Listed below are the mean nearest-neighbour distance, transverse speed of sound and band gap of 7 crystals that contain selenium, as calculated with PBEsol+D3(BJ) using GPAW 26.7.0. Mean atomic masses were obtained from the chemical formulas rather than from the calculations.

```
crystal,structure,mean nearest-neighbour distance (Å),transverse speed of sound (km/s),mean atomic mass (u),band gap (eV)
Zn4SeS3,P-43m,2.318,2.7,54.6,1.90
BeCdSeS,P3m1,2.261,2.3,58.1,1.01
GaInSe2,P4/mmm,2.775,1.9,85.6,0.00
Li2Ga2TeSe3,C2,2.449,1.8,64.7,2.06
ZnCd3Se4,P-43m,2.494,1.7,89.8,0.70
Cd2SeS,P-4m2,2.528,1.7,84.0,0.74
Hg2SeS,P-4m2,2.561,1.2,128.1,0.00
```

The transverse speed of sound is highest for Zn4SeS3 (2.7 km/s) and lowest for Hg2SeS (1.2 km/s). In general, a higher mean atomic mass is accompanied by a lower transverse speed of sound. One deviation from the trend is found when GaInSe2 is compared with Li2Ga2TeSe3: with a higher mean atomic mass (85.6 u against 64.7 u), GaInSe2 nevertheless has a transverse speed of sound that is higher (1.9 km/s against 1.8 km/s).